### Results for crystals of space group Fd-3m: volume per atom and density

The table lists the volume per atom and density of 13 crystals of space group Fd-3m, calculated with MACE-MPA-0 in MACE 0.3.16. The mean atomic mass followed directly from the chemical formula.

```
crystal   mean atomic mass (u)  volume per atom (Å³)  density (g/cm³)
Sn3N4                    58.88                 13.27            7.368
Si3N4                    20.04                  8.52            3.908
Mn3Ni2Si                 51.71                 12.51            6.864
Ge3N4                    39.13                 10.29            6.313
La2Zr2O7                 52.02                 14.65            5.896
TiNbN2                   42.20                 10.19            6.877
AlAu                    111.98                 17.38           10.696
Nb2Hg2O7                 63.54                 13.76            7.666
La2Hf2O7                 67.89                 14.33            7.865
Ni3O4                    34.30                  9.92            5.740
Ta3Ni2Si                114.72                 14.55           13.089
Ta2C                    124.64                 13.82           14.974
NiO2                     30.23                 10.44            4.808
```

As a tendency, crystals with a higher mean atomic mass also showed a larger volume per atom. A counterexample was Ta2C compared with La2Zr2O7. Its mean atomic mass of 124.64 u exceeded the 52.02 u of La2Zr2O7, but its volume per atom of 13.82 Å³ was smaller than the 14.65 Å³ of La2Zr2O7. The mean volume per atom was 10.57 Å³ for the 4 crystals that contain nitrogen, against 13.48 Å³ for the rest.